### Fermi velocity, density of states near the Fermi level and net spin moment per atom of crystals that contain cobalt

Below are Fermi velocity, density of states near the Fermi level and net spin moment per atom of 17 crystals that contain cobalt. We calculated them with GPAW 26.7.0 at the PBE level.

| crystal | structure | mean Fermi velocity (×10⁵ m/s) | DOS within 0.2 eV of the Fermi level (states/eV per atom) | net moment per atom (μB) |
|---|---|---|---|---|
| FeCo | WC type | 2.27 | 1.5 | 2.1 |
| CoIr | NiAs type | 3.13 | 1.4 | 0.9 |
| CoRh | P3m1 | 2.81 | 1.4 | 0.9 |
| Co2Ir | CdI2 type | 3.11 | 1.3 | 1.2 |
| CoNiPt | I4mm | 3.11 | 1.1 | 0.9 |
| TaCoMo | P3m1 | 3.24 | 1.1 | 0.7 |
| AlCoCu | half-Heusler | 2.57 | 1.1 | 0.2 |
| AlCoCuRh | F-43m | 2.40 | 1.1 | 0.3 |
| CoCuPt2 | P-6m2 | 3.56 | 1.0 | 0.6 |
| CdFeCo2 | P4/mmm | 2.58 | 0.9 | 1.3 |
| TiVMnCo | P4mm | 2.27 | 0.8 | 0.2 |
| TiNbCoRu | P4mm | 3.01 | 0.7 | 0.4 |
| VFeCoSi | F-43m | 2.00 | 0.5 | 0.5 |
| TiCoCuPd | P4mm | 2.52 | 0.4 | 0.1 |
| ScHfCo2 | Heusler | 5.00 | 0.4 | 0.3 |
| InCo2Ge | Heusler | 4.65 | 0.4 | 0.3 |
| Al2CoIr | P4/mmm | 4.45 | 0.3 | 0.1 |

Crystals with a higher density of states near the Fermi level mostly have a larger net spin moment per atom as well. AlCoCu breaks the pattern when set beside VFeCoSi. Its density of states near the Fermi level is higher (1.1 states/eV per atom against 0.5 states/eV per atom). Its net spin moment per atom, however, is smaller (0.2 μB against 0.5 μB). TaCoMo and CdFeCo2 are another exception. TaCoMo has the higher density of states near the Fermi level, with 1.1 states/eV per atom against 0.9 states/eV per atom. Yet its net spin moment per atom is smaller, with 0.7 μB against 1.3 μB.